This table gives calculated values of volume per atom and maximum atomic spin moment for 10 crystals that contain chromium. The calculations were done with PBE+U in VASP 6.6.1. Bear in mind that the mean atomic mass needs no calculation of this kind, since it comes straight from the formula.

| crystal | structure | mean atomic mass (u) | volume per atom (Å³) | max. spin moment of an atom (μB) |
|---|---|---|---|---|
| Sr3CrO5 | I4/mcm | 43.87 | 15.4 | 1.9 |
| CaCr3O7 | Pmmn | 28.01 | 13.1 | 2.3 |
| YZnCr3O8 | P3m1 | 33.71 | 12.0 | 2.6 |
| Sr3CrO4F | I4/mcm | 44.21 | 15.3 | 2.8 |
| ZnCrAg2F7 | Imma | 42.37 | 14.1 | 2.9 |
| Li2Cr3OsO8 | R3m | 34.86 | 10.9 | 3.0 |
| Cs2V2Cr2O9 | P1 | 41.05 | 20.9 | 3.0 |
| Cr2BeO4 | Pnma | 25.29 | 9.5 | 3.0 |
| Na4Mn3Cr3O12 | F222 | 27.49 | 10.8 | 3.7 |
| CrInF5 | Cmcm | 37.40 | 15.8 | 3.8 |

Of the crystals in the table, Cs2V2Cr2O9 has the largest volume per atom, at 20.9 Å³, and Cr2BeO4 has the smallest, at 9.5 Å³. Broadly speaking, where the volume per atom is larger, the mean atomic mass is higher as well. Not every pair follows this. The mean atomic mass of Cs2V2Cr2O9 (41.05 u) is lower than that of Sr3CrO4F (44.21 u), even though Cs2V2Cr2O9 has a larger volume per atom, 20.9 Å³ against 15.3 Å³.